Worked example: the volume per atom and band gap of crystals that contain scandium

In this example we consider 13 crystals that contain scandium. For each of them the volume per atom and band gap were calculated at the PBEsol level using VASP, and the results are collected in the following table.

```
crystal       structure  volume per atom (Å³)  band gap (eV)
YScN2              P2/m                12.756            0.0
ScVGe4             F222                15.841            0.0
Sc3AlCu2O8         R-3m                11.169            0.0
Y3ScO6           Cmc2_1                13.232            3.8
LaY2Sc3O9            Cm                12.680            3.3
ScGe2BiTe4Se         Cm                28.945            0.6
ScB3N4               Cm                 8.473            1.1
Sc3BiO6             R-3                12.531            3.0
SrSc2ZrO6        P2_1/c                14.502            3.0
Sc2GaBN4           Imm2                10.113            0.0
ScAlIr2          P4/mmm                14.737            0.0
ScTaVAlO8           I-4                 9.983            2.0
LaSc2BiO6          Pmm2                14.660            3.0
```

Among these crystals, the volume per atom is largest for ScGe2BiTe4Se and smallest for ScB3N4, with values of 28.945 Å³ and 8.473 Å³ respectively. For the crystals listed, band gap and volume per atom appear to be unrelated. The 3 crystals that contain bismuth have a mean volume per atom of 18.712 Å³, while the others have a mean of 12.349 Å³.